Listed here are 17 point defects in crystals that contain hafnium and their distance to the site's neighbours and maximum atomic spin moment, each value calculated by the unnamed code with r2SCAN.

| crystal | crystal structure | defect | mean distance to neighbours (Å) | max. spin moment of an atom (μB) |
|---|---|---|---|---|
| HfNb3O6 | R-3 | Ta-doped, cell of 40 atoms | 2.0164 | 0.07 |
| Mg2HfGeO6 | R3 | Al-doped, cell of 40 atoms | 1.9382 | 0.14 |
| Hf3SiO8 | Immm | Sb-doped, cell of 48 atoms | 2.0909 | 0.15 |
| HfTiPb2O6 | P4mm | In-doped, cell of 30 atoms | 2.6395 | 0.17 |
| HfSi4C5 | I-4 | B-doped, cell of 40 atoms | 2.0189 | 0.17 |
| HfSn3S8 | R-3m | P-doped, cell of 48 atoms | 2.5836 | 0.39 |
| HfGeO4 | I4_1/a | Nb-doped, cell of 24 atoms | 2.1757 | 0.55 |
| HfTiO4 | P2_1/m | N-doped, cell of 24 atoms | 2.1383 | 0.62 |
| ThHf2O6 | P-31m | 5.56% N | 2.2485 | 0.66 |
| HfSnO4 | Pmma | 6.25% N | 2.0154 | 0.68 |
| La2MgHfO6 | P2_1/c | 8.33% N | 2.3379 | 0.69 |
| HfTi3O8 | Immm | V-doped, cell of 36 atoms | 1.9502 | 0.79 |
| ZrHfTi2O8 | Cmm2 | 12.5% V | 1.9567 | 0.80 |
| Zr2HfTiO8 | I-42m | V-doped, cell of 60 atoms | 2.1060 | 0.93 |
| HfO2 | P4_2/nmc | 6.25% W | 2.0194 | 1.12 |
| HfNb3Mo2N6 | P3m1 | Cr-doped, cell of 48 atoms | 2.2355 | 2.51 |
| HfTiSi2Ge2 | F222 | Mn-doped, cell of 36 atoms | 2.8016 | 3.27 |

Maximum atomic spin moment is largest for Mn-doped HfTiSi2Ge2 (3.27 μB) and smallest for Ta-doped HfNb3O6 (0.07 μB). Sorting by distance to the site's neighbours gives no clear trend in maximum atomic spin moment.